### Films with (11-20) faces that contain nitrogen compared by band gap and mean nearest-neighbour distance

The table below gathers 14 films with (11-20) faces that contain nitrogen and gives their band gap and mean nearest-neighbour distance, all calculated with PBEsol in GPAW.

```
crystal             crystal structure                    film  band gap (eV)  mean nearest-neighbour distance (Å)
Ba2N(11-20)                      R-3m                   3.9 Å            0.0                               2.4862
Na3N(11-20)                    P6/mmm                   6.6 Å            0.0                               2.3403
Sc5In5As4N6(11-20)                  –  8 Å, As at the surface            0.0                               2.2750
Ca2N(11-20)                         –  9 Å, Ca at the surface            0.0                               2.2668
Al5As3N2(11-20)                     –   9 Å, N at the surface            0.0                               2.2050
NbN(11-20)                    WC type                   8.8 Å            0.0                               2.1382
MoN(11-20)                    WC type                   8.5 Å            0.0                               2.1050
TaN(11-20)                    WC type                   5.9 Å            0.0                               2.1031
Nb2CN(11-20)                     P3m1                   9.8 Å            0.0                               2.0047
NbAlN2(11-20)                    R-3m                   8.7 Å            0.0                               2.0028
MgGeN2(11-20)                    P3m1                   4.8 Å            0.9                               1.8599
B2PN(11-20)                      P3m1                   7.2 Å            0.9                               1.6234
AlBN2(11-20)                      R3m                   8.5 Å            2.4                               1.5953
BN(11-20)                    wurtzite                   8.9 Å            3.8                               1.5062
```

At one end of the range stands Ba2N(11-20), whose mean nearest-neighbour distance of 2.4862 Å is the largest here. At the other end is BN(11-20), with 1.5062 Å. In most cases, the crystals with the larger band gap turn out to be the ones with the smaller mean nearest-neighbour distance.